## Crystals that contain hafnium: formation energy and Fermi velocity

Below are rev-vdW-DF2 results for 7 crystals that contain hafnium. The calculations were run in VASP 6.6.1 and give the formation energy and Fermi velocity of each crystal.

| crystal | structure | formation energy (eV/atom) | mean Fermi velocity (×10⁵ m/s) |
|---|---|---|---|
| HfTeSe | P3m1 | -1.08 | 3.9 |
| HfSiSnC | Pmm2 | 0.38 | 3.4 |
| HfSiC2 | P-6m2 | 0.38 | 4.7 |
| HfSi2 | fluorite | 0.24 | 4.3 |
| HfSi2 | P6/mmm | -0.15 | 7.4 |
| HfTiC | R3m | -0.69 | 3.2 |
| HfTe2 | CdI2 type | -0.82 | 4.6 |

Formation energy and Fermi velocity show no clear relation in this table. 3 crystals in the table contain carbon. Their mean Fermi velocity is 3.8 ×10⁵ m/s. The remaining crystals average 5.0 ×10⁵ m/s.